## Computed mean nearest-neighbour distance and surface energy, films with (010) faces

The table gives mean nearest-neighbour distance and surface energy for 15 films with (010) faces, calculated with PBEsol in Quantum ESPRESSO.

<table>
<tr><th>crystal</th><th>crystal structure</th><th>film</th><th>mean nearest-neighbour distance (Å)</th><th>surface energy (J/m²)</th></tr>
<tr><td>HfSnO4(010)</td><td>P2_1/c</td><td>7.2 Å</td><td>2.00</td><td>1.384</td></tr>
<tr><td>HfO2(010)</td><td>P2_1/c</td><td>5.2 Å</td><td>1.97</td><td>2.673</td></tr>
<tr><td>TiSiGe(010)</td><td>C2/c</td><td>12.5 Å</td><td>2.55</td><td>1.708</td></tr>
<tr><td>Y2Si2O7(010)</td><td>P2_1/c</td><td>10.8 Å</td><td>1.73</td><td>1.085</td></tr>
<tr><td>ZrTiSiGe(010)</td><td>P2_1/m</td><td>5.6 Å</td><td>2.54</td><td>1.841</td></tr>
<tr><td>BaCSNCl(010)</td><td>P2_1/m</td><td>9.1 Å</td><td>1.95</td><td>0.284</td></tr>
<tr><td>NiRuGe2(010)</td><td>Pmc2_1</td><td>12.3 Å</td><td>2.37</td><td>2.745</td></tr>
<tr><td>Na3PN2O6(010)</td><td>Imm2</td><td>15.7 Å</td><td>1.61</td><td>0.188</td></tr>
<tr><td>SnSiO4(010)</td><td>P2_1/c</td><td>6.8 Å</td><td>1.78</td><td>1.122</td></tr>
<tr><td>TiCoSi(010)</td><td>Pnma</td><td>3.7 Å</td><td>2.32</td><td>2.593</td></tr>
<tr><td>Sr2PdO3(010)</td><td>Immm</td><td>6.0 Å</td><td>2.17</td><td>1.198</td></tr>
<tr><td>Nb2W3(010)</td><td>Fmmm</td><td>6.8 Å</td><td>2.72</td><td>3.226</td></tr>
<tr><td>TiIrO4(010)</td><td>P2_1/c</td><td>9.2 Å</td><td>1.87</td><td>1.513</td></tr>
<tr><td>TaW(010)</td><td>Cmme</td><td>11.5 Å</td><td>2.72</td><td>3.052</td></tr>
<tr><td>WMo(010)</td><td>Cmmm</td><td>6.7 Å</td><td>2.66</td><td>3.426</td></tr>
</table>

The surface energy and the mean nearest-neighbour distance broadly rise together in this table. HfO2(010) and TiSiGe(010) are an exception. The surface energy of HfO2(010), 2.673 J/m², exceeds that of TiSiGe(010), 1.708 J/m², yet the mean nearest-neighbour distance of HfO2(010) is smaller: 1.97 Å against 2.55 Å.

Taking the 3 crystals that contain tungsten, the surface energy averages 3.235 J/m², against 1.528 J/m² for the remainder. WMo(010) has the highest surface energy in the table, at 3.426 J/m², and Na3PN2O6(010) the lowest, at 0.188 J/m².